### The distance to the site's neighbours and change in volume per atom of point defects in crystals that contain carbon

Here we summarize LDA calculations in GPAW of the distance to the site's neighbours and change in volume per atom for 15 point defects in crystals that contain carbon.

```
crystal,crystal structure,defect,mean distance to neighbours (Å),change in volume (%)
MoSiC2,P6_3mc,25% Nb,2.048,1.31
C,R-3m,6.25% B,1.464,2.33
Hf2SnC,P6_3/mmc,25% Zr,2.279,0.82
TaMoC2,P-6m2,"Mn-doped, cell of 36 atoms",2.166,-1.68
GaMo2C,P6_3/mmc,"25% B, −0.75% biaxial strain in the (0001) plane",2.126,0.22
W2Si3C5,P3m1,20% N,2.009,-2.07
ScRu3C,Pm-3m,25% Hf,2.816,0.12
B13C2,R-3m,7.69% N,1.786,-4.56
Zr2CN,P4/mmm,16.7% Hf,2.282,-0.59
Al4C3,R-3m,"Si-doped, −1.5% biaxial strain in the (0001) plane, cell of 28 atoms",2.198,3.42
GeC7,P-43m,"P-doped, cell of 64 atoms",1.716,-0.78
HfTaC2,R-3m,"Ti-doped, cell of 28 atoms",2.225,-1.21
Hf3TiSi2C6,P31m,"Al-doped, cell of 36 atoms",2.145,-0.41
Ti3GeC2,P6_3/mmc,25% B,2.170,2.08
SiC,P6_3mc,6.25% N,1.906,-0.55
```

The change in volume per atom spans from -4.56 % for B13C2 with 7.69% N to 3.42 % for Si-doped Al4C3. Sorting the crystals by distance to the site's neighbours does not put them in any recognizable order of change in volume per atom. A similar distance to the site's neighbours does not mean a similar change in volume per atom. For Si-doped Al4C3 and Ti-doped HfTaC2 the distance to the site's neighbours is 2.198 Å and 2.225 Å, but the change in volume per atom is 3.42 % and -1.21 %.